Each row holds one of 6 crystals of space group C2/m. The columns give the effective hole mass and lattice parameter b, calculated with r2SCAN in the unnamed code.

| crystal | hole mass (mₑ) | b (Å) |
|---|---|---|
| La2ScAlO6 | 1.48 | 5.5262 |
| Pb2TeO5 | 1.48 | 5.8392 |
| La2ScGaO6 | 1.26 | 5.5896 |
| ScAlGa2O6 | 1.20 | 5.3527 |
| Y2ScAlO6 | 1.08 | 5.3885 |
| Si | 0.25 | 3.8508 |

The lattice parameter b mostly rises with the effective hole mass. Crystals with a larger effective hole mass usually show a larger lattice parameter b. La2ScAlO6 and La2ScGaO6 form an exception. The effective hole mass of La2ScAlO6 is 1.48 mₑ, against 1.26 mₑ for La2ScGaO6. The lattice parameter b of La2ScAlO6 is 5.5262 Å, which is smaller than the 5.5896 Å of La2ScGaO6.